### A comparison of effective electron mass, density and minimum direct gap across crystals that contain zirconium

This table summarises the effective electron mass, density and minimum direct gap of 9 crystals that contain zirconium. The values are not measured but were calculated with PBE in GPAW.

| crystal | structure | electron mass (mₑ) | density (g/cm³) | minimum direct gap (eV) |
|---|---|---|---|---|
| ZrHf2O6 | P-3m1 | 1.00 | 9.10 | 3.699 |
| ZrGeO4 | I4_1/a | 0.79 | 5.87 | 3.850 |
| KLaZr2O6 | Pmma | 0.73 | 5.36 | 3.461 |
| CaZrO3 | P4mm | 0.69 | 4.12 | 3.969 |
| ZrSi3C4 | P3m1 | 0.65 | 3.89 | 0.915 |
| CaZrO3 | cubic perovskite | 0.53 | 4.23 | 3.642 |
| Mg2ZrTiO6 | Amm2 | 0.53 | 3.40 | 3.139 |
| K2ZrZnS4 | F-43m | 0.50 | 1.96 | 1.693 |
| ZrTiGe2O6 | Fm-3m | 0.28 | 4.94 | 1.661 |

Crystals with a larger minimum direct gap tend, on the whole, to have a larger effective electron mass as well. CaZrO3 (P4mm) departs from this trend. Its minimum direct gap is larger than that of ZrHf2O6 (3.969 eV against 3.699 eV), yet its effective electron mass is smaller (0.69 mₑ against 1.00 mₑ).

A similar exception is presented by K2ZrZnS4 and ZrSi3C4. Of the two, K2ZrZnS4 has the larger minimum direct gap (1.693 eV and 0.915 eV, respectively), while its effective electron mass of 0.50 mₑ is nonetheless smaller than the value of 0.65 mₑ obtained for ZrSi3C4. Within this set, the largest minimum direct gap belongs to CaZrO3 (P4mm) (3.969 eV), while the smallest minimum direct gap is found for ZrSi3C4 (0.915 eV).